Table of volume per atom and maximum zone-centre phonon frequency without LO shift for crystals of space group C2/m

For 19 crystals of space group C2/m, the volume per atom and maximum zone-centre phonon frequency without LO shift were calculated with SevenNet-l3i5 using SevenNet, and the results are collected in the following table. While the other quantities were calculated, the mean atomic mass is obtained simply from the formula.

| crystal | mean atomic mass (u) | volume per atom (Å³) | max. phonon at Γ, no LO shift (cm⁻¹) |
|---|---|---|---|
| Ni2Ir3 | 139 | 13.1 | 249.14 |
| Cs4TlF5 | 83 | 27.5 | 202.33 |
| Nb2Se5 | 83 | 34.8 | 262.61 |
| Ni4Pd | 68 | 11.9 | 254.39 |
| Fe2WB3 | 55 | 8.9 | 723.40 |
| Zr6B5C | 51 | 14.5 | 543.66 |
| TaAlN2O | 50 | 12.0 | 794.82 |
| K2AuF4 | 50 | 18.5 | 416.56 |
| Nb2S5 | 49 | 30.4 | 426.25 |
| Y6AlGaN8 | 46 | 13.4 | 587.29 |
| TiNb2N3 | 46 | 10.6 | 552.53 |
| Ca2SnTeO6 | 42 | 13.7 | 619.96 |
| ScInO3 | 42 | 13.1 | 628.24 |
| Zn2SbAsO7 | 40 | 13.3 | 860.30 |
| Sc5InN6 | 35 | 11.8 | 642.02 |
| Sc2FeRuO6 | 34 | 12.2 | 711.88 |
| NbAlO4 | 31 | 12.2 | 915.91 |
| YAl3O6 | 27 | 11.7 | 845.80 |
| Mg2TiGeO6 | 27 | 9.7 | 680.23 |

Of all the entries, Cs4TlF5 shows the lowest maximum zone-centre phonon frequency without LO shift and NbAlO4 the highest, with values of 202.33 cm⁻¹ and 915.91 cm⁻¹ respectively. A higher maximum zone-centre phonon frequency without LO shift usually goes together with a lower mean atomic mass in this table.

Not every pair follows this rule. With 723.40 cm⁻¹ against 587.29 cm⁻¹, Fe2WB3 has a higher maximum zone-centre phonon frequency without LO shift than Y6AlGaN8, but its mean atomic mass is higher: 55 u compared with 46 u. Of the crystals listed, 8 contain oxygen. Their mean maximum zone-centre phonon frequency without LO shift is 757.14 cm⁻¹, while the mean for all others is 441.83 cm⁻¹.